For 11 crystals that contain cobalt, the table gives the densities of states near the Fermi level as calculated with LDA in FLEUR MaX-R8.1. All structures here are relaxed beforehand with PBE. The formula gives the mean atomic mass directly, independent of the calculations.

```
crystal            mean atomic mass (u)  DOS within 0.2 eV of the Fermi level (states/eV per atom)
Co2NiPdPt2 (C2/m)                 112.2                                                      1.162
CoRu7 (Pmmm)                       95.8                                                      1.231
Al2CoIr (P4/mmm)                   76.3                                                      0.385
LaCo5 (P6/mmm)                     72.3                                                      1.766
CoPtB2 (I-4m2)                     68.9                                                      0.275
CoIr2Si6 (Immm)                    68.0                                                      0.353
AlCoAg (P3m1)                      64.6                                                      0.832
Co3PtSi4 (R3)                      60.5                                                      0.439
Co7Cu (P4/mmm)                     59.5                                                      1.199
MnFeCo2Ni4 (Pmm2)                  57.9                                                      1.157
Co2B (I4/mcm)                      42.9                                                      1.134
```

We find the highest density of states near the Fermi level for LaCo5, at 1.766 states/eV per atom, and the lowest density of states near the Fermi level for CoPtB2, at 0.275 states/eV per atom. We see no clear link between the density of states near the Fermi level and the mean atomic mass here. Co2NiPdPt2 and MnFeCo2Ni4 have nearly the same density of states near the Fermi level, 1.162 states/eV per atom and 1.157 states/eV per atom, yet their mean atomic mass differs clearly: 112.2 u against 57.9 u.